In this exercise we look at 6 point defects in crystals that contain aluminium. For each one, the gap between filled and empty levels, change in volume per atom, distance to the site's neighbours and maximum atomic spin moment were calculated with PBEsol, using VASP.

```
crystal,crystal structure,defect,gap between filled and empty levels (eV),change in volume (%),mean distance to neighbours (Å),max. spin moment of an atom (μB)
Al2CdS4,I-4,"Ge-doped, cell of 35 atoms",0.03,1.083,2.40,0.2
GaAl3N4,P-43m,"Pb-doped, cell of 32 atoms",0.00,4.180,2.24,0.1
GaAlN2,Pmc2_1,"Hg-doped, cell of 32 atoms",0.00,2.572,2.22,0.2
YAlO3,R32,"Zr-doped, cell of 40 atoms",0.43,-0.796,2.16,0.5
AlB2N3,I-4m2,"Cd-doped, cell of 30 atoms",0.00,2.912,2.05,0.1
ScAlGa2N4,P-42m,12.5% C,0.54,1.501,2.02,0.3
```

There is a clear tendency here: where the gap between filled and empty levels is larger, the maximum atomic spin moment is usually larger too. A departure from this is found for ScAlGa2N4 with 12.5% C and Zr-doped YAlO3. Although the gap between filled and empty levels of ScAlGa2N4 with 12.5% C is larger (0.54 eV versus 0.43 eV), its maximum atomic spin moment is smaller (0.3 μB versus 0.5 μB).